A look at elastic constant C11, Debye temperature and elastic constant C12 in crystals of space group P3m1

For 14 crystals of space group P3m1, we calculated the elastic constant C11, Debye temperature and elastic constant C12. The calculations used PET-MAD-S 1.6 and were carried out in UPET 0.3.1.

```
crystal     C11 (GPa)  elastic Debye temperature (K)  C12 (GPa)
Cd3HgTe2S2      64.02                          148.9       38.4
ScAlGaN3       484.64                          824.8      141.6
Ti3VAl2N2      262.95                          711.0       39.2
Si3Ge          160.75                          495.4       53.4
Zn2HgTe2Se      74.01                          192.3       30.6
SiGe4Sn        108.71                          298.0       39.1
Al2In4As5P     105.16                          280.0       46.5
Al2InAs3       114.37                          315.0       41.1
Y3Al2InN6      198.34                          423.6       90.9
TaWSiC         375.71                          467.7      109.3
Al5GeSn2        72.52                          215.2       46.9
Ti2VCN2        459.02                          829.5      154.2
Zn6BeHgS8      113.66                          326.1       54.0
Sc3Al2InN6     248.84                          546.4      115.3
```

- In most cases, the crystals with the higher elastic constant C11 also show the higher Debye temperature.
- The tendency does not hold for TaWSiC and Sc3Al2InN6. Of the two, TaWSiC has the higher elastic constant C11, at 375.71 GPa compared with 248.84 GPa. But its Debye temperature of 467.7 K is lower than the 546.4 K of Sc3Al2InN6.
- Crystals that contain nitrogen number 5 here. They have a mean elastic constant C11 of 330.76 GPa, while the others have one of 132.10 GPa.